Films with (001) faces: electron affinity, minimum direct gap and ionisation energy

For 16 films with (001) faces, electron affinity, minimum direct gap and ionisation energy were calculated with HSE06 using VASP. The results are listed below. All structures had been relaxed with PBE before these calculations.

| crystal | crystal structure | film | electron affinity (eV) | minimum direct gap (eV) | ionisation energy (eV) |
|---|---|---|---|---|---|
| LiCl(001) | rock salt | 15.4 Å | 1.004 | 7.100 | 8.06 |
| RbBH4(001) | F-43m | 10.4 Å | 0.788 | 6.709 | 7.50 |
| Cs2CdF4(001) | I4/mmm | 7.4 Å | 1.069 | 6.492 | 6.81 |
| CsCl(001) | rock salt | 10.6 Å | 0.984 | 5.749 | 6.73 |
| HfO2(001) | I4_1/amd | 5.3 Å | 1.782 | 5.246 | 6.89 |
| ScAlO3(001) | Pnma | 9.9 Å | 2.290 | 5.155 | 7.43 |
| ZnWO4(001) | P2/c | 10.0 Å | 4.203 | 4.918 | 8.91 |
| MgO(001) | rock salt | 4.3 Å | 1.683 | 4.684 | 6.37 |
| NaLuO2(001) | I4_1/amd | 7.5 Å | 1.349 | 4.070 | 5.40 |
| CsGaS2(001) | C2/c | 13.8 Å | 2.252 | 3.687 | 5.94 |
| SrO(001) | rock salt | 10.4 Å | 1.150 | 3.369 | 4.52 |
| Ge(001) | P4_32_12 | 5.4 Å, H-capped | 3.128 | 2.618 | 5.57 |
| GeSnO4(001) | P2/c | 7.6 Å | 6.260 | 2.308 | 8.57 |
| SnO2(001) | rutile | 6.5 Å | 5.926 | 2.219 | 8.15 |
| Si(001) | C2/m | 17.4 Å, H-capped | 3.780 | 1.733 | 5.21 |
| ScN(001) | – | 11 Å, Sc at the surface | 3.027 | 1.024 | 4.05 |

In most pairs of crystals, the one with the larger minimum direct gap has the smaller electron affinity. The tendency does not hold for ScAlO3(001) and SrO(001). With minimum direct gap values of 5.155 eV and 3.369 eV, the electron affinity of ScAlO3(001) is larger: 2.290 eV against 1.150 eV.